Listed here are 7 crystals of space group P1 that contain phosphorus with their lattice parameter b and effective hole mass. All values were calculated with PBE in VASP.

```
crystal      b (Å)  hole mass (mₑ)
Li2AsPSe4     5.59             0.6
BiSbAsPO10    5.67             2.5
Al4B2P5N      6.07             0.4
Al5SbAsP3     6.96             0.3
Al5Sb2AsP2    7.12             0.3
Al5In3As4P4   8.17             0.2
AlIn3As2P2    8.42             0.1
```

For effective hole mass, the extremes are BiSbAsPO10 with 2.5 mₑ and AlIn3As2P2 with 0.1 mₑ. On the whole, the effective hole mass runs against the lattice parameter b, with a larger lattice parameter b usually accompanied by a smaller effective hole mass.

This does not hold for BiSbAsPO10 and Li2AsPSe4. The lattice parameter b of BiSbAsPO10 is larger (5.67 Å against 5.59 Å), while its effective hole mass is larger (2.5 mₑ against 0.6 mₑ). Li2AsPSe4 and BiSbAsPO10 have nearly the same lattice parameter b (5.59 Å and 5.67 Å) but clearly different values of effective hole mass (0.6 mₑ and 2.5 mₑ). The 3 crystals that contain antimony have a mean effective hole mass of 1.0 mₑ, while the others average 0.3 mₑ.